Computed density of states near the Fermi level and lattice parameter a of selected crystals of space group R3m that contain platinum

The data set contains 6 crystals of space group R3m that contain platinum. For each, the density of states near the Fermi level and lattice parameter a were calculated with PBEsol, using CP2K.

| crystal | DOS within 0.2 eV of the Fermi level (states/eV per atom) | a (Å) |
|---|---|---|
| Sr2HgPt | 0.58 | 4.71 |
| Sr2CdPt | 0.59 | 4.66 |
| Sr2AgPt | 0.61 | 4.60 |
| Sr2ZnPt | 0.56 | 4.40 |
| Sr2LiPt | 0.64 | 4.39 |
| NiPtTe2 | 0.54 | 3.91 |

- Within the present data, the density of states near the Fermi level gives little indication of the lattice parameter a.
- Moving down the group gives a lattice parameter a that increases without exception: Sr2ZnPt 4.40 Å, Sr2CdPt 4.66 Å, Sr2HgPt 4.71 Å.
- Sr2HgPt shows the largest lattice parameter a in the set, 4.71 Å, while NiPtTe2 shows the smallest, 3.91 Å.